The table below lists the mean nearest-neighbour distance, density, net spin moment per atom and formation energy of 9 crystals of space group P-6m2, all calculated with PBEsol in VASP.

```
crystal    mean nearest-neighbour distance (Å)  density (g/cm³)  net moment per atom (μB)  formation energy (eV/atom)
TbCdAs                                  2.8142             8.50                     1.951                     -0.5630
MnZnTe2                                 2.6769             5.57                     1.223                      0.0066
EuAl9PdRh                               2.5804             4.55                     0.599                     -0.4543
Fe2SbTe                                 2.5325             8.91                     0.571                     -0.0351
NiCu9                                   2.4994             9.32                     0.009                      0.0070
FeCo2Pd                                 2.4867             9.84                     1.542                      0.1244
Co6NiPt                                 2.4462            11.41                     1.359                     -0.0374
Fe6NiPt                                 2.4107            11.32                     0.768                      0.0489
Co4NiGe                                 2.2914             9.34                     0.850                      0.0015
```

The densities and mean nearest-neighbour distances broadly run against each other: where the density is higher, the mean nearest-neighbour distance is mostly smaller. A case that does not fit is the comparison of TbCdAs (density 8.50 g/cm³, mean nearest-neighbour distance 2.8142 Å) with EuAl9PdRh (density 4.55 g/cm³, mean nearest-neighbour distance 2.5804 Å), where the higher density is accompanied by a larger mean nearest-neighbour distance.